**Maximum atomic spin moment and maximum gap near the Fermi level for a set of point defects in crystals that contain nitrogen**

The table below lists the maximum atomic spin moment and maximum gap near the Fermi level of 11 point defects in crystals that contain nitrogen, calculated with PBE in GPAW. We did not relax the structures with the same method: that step was done with PBEsol.

| crystal | crystal structure | defect | max. spin moment of an atom (μB) | max. gap near the Fermi level (eV) |
|---|---|---|---|---|
| Si3Ge3N8 | R-3m | Ge vacancy (4-fold site), cell of 27 atoms | 0.21 | 1.96 |
| Si2GeN4 | Cc | Cr-doped, cell of 28 atoms | 1.71 | 0.91 |
| Al3Ga2InN6 | P3m1 | Pb-doped, cell of 36 atoms | 0.14 | 0.53 |
| SiGeN2O | Cm | Sb-doped, cell of 30 atoms | 0.19 | 1.49 |
| TaNbAl2N4O2 | P1 | Si-doped, cell of 30 atoms | 0.18 | 0.62 |
| NaNO3 | R-3c | Ge-doped, cell of 30 atoms | 0.13 | 2.93 |
| Ge2SnN4 | Imma | C-doped, cell of 28 atoms | 0.16 | 0.31 |
| BN | wurtzite | N vacancy, +1.5% biaxial strain in the (0001) plane, cell of 35 atoms | 0.05 | 3.17 |
| Al3GaB2N6 | Cm | Sn-doped, cell of 36 atoms | 0.13 | 2.36 |
| Al3Ga3P2N4 | Cm | C-doped, cell of 36 atoms | 0.13 | 2.18 |
| Al2GaN3 | Cm | N vacancy (site 2 of 6), cell of 35 atoms | 0.07 | 2.45 |

In most cases, the crystal with the larger maximum atomic spin moment has the smaller maximum gap near the Fermi level. Compare the Ge vacancy in Si3Ge3N8 and Pb-doped Al3Ga2InN6: the Ge vacancy in Si3Ge3N8 has a larger maximum atomic spin moment, 0.21 μB against 0.14 μB, and still its maximum gap near the Fermi level of 1.96 eV is larger than the 0.53 eV of Pb-doped Al3Ga2InN6. The N vacancy in BN has the largest maximum gap near the Fermi level in the table, 3.17 eV, and C-doped Ge2SnN4 the smallest, 0.31 eV.